### Density of states near the Fermi level and Fermi velocity calculated for crystals with the Heusler structure

Using FLEUR with LDA, we calculated the density of states near the Fermi level and Fermi velocity of 17 crystals with the Heusler structure. The table summarizes the values. The calculations were performed on crystal structures previously relaxed with PBEsol. The mean atomic mass column follows from the chemical formula and does not depend on the calculations.

```
crystal	DOS within 0.2 eV of the Fermi level (states/eV per atom)	mean Fermi velocity (×10⁵ m/s)	mean atomic mass (u)
YPt2Sn	0.50	7.516	149.4
TaFeRu2	0.84	2.958	109.7
LiIn2Pt	0.25	10.849	107.9
LuInCu2	0.33	7.238	104.2
ScInAg2	0.39	6.267	93.9
ScInPd2	0.50	6.412	93.2
LaCeMg2	3.45	0.936	81.9
MnRh2Si	0.55	3.465	72.2
CaZn2Ag	0.51	6.361	69.7
NbAlCu2	0.73	2.974	61.7
LiZn2Ag	0.25	12.447	61.4
TiGaNi2	0.83	2.755	58.7
Ti2AlRu	0.94	2.296	55.9
MnNi2Si	0.73	3.663	50.1
LiSc2Rh	0.63	4.041	49.9
Mn2CrSi	0.87	2.283	47.5
LiSc2Co	0.65	3.844	38.9
```

In most cases, a higher Fermi velocity goes together with a lower density of states near the Fermi level. Comparing LiSc2Co with MnRh2Si shows an exception. The Fermi velocity of LiSc2Co is higher (3.844 ×10⁵ m/s against 3.465 ×10⁵ m/s), while its density of states near the Fermi level is higher (0.65 states/eV per atom against 0.55 states/eV per atom).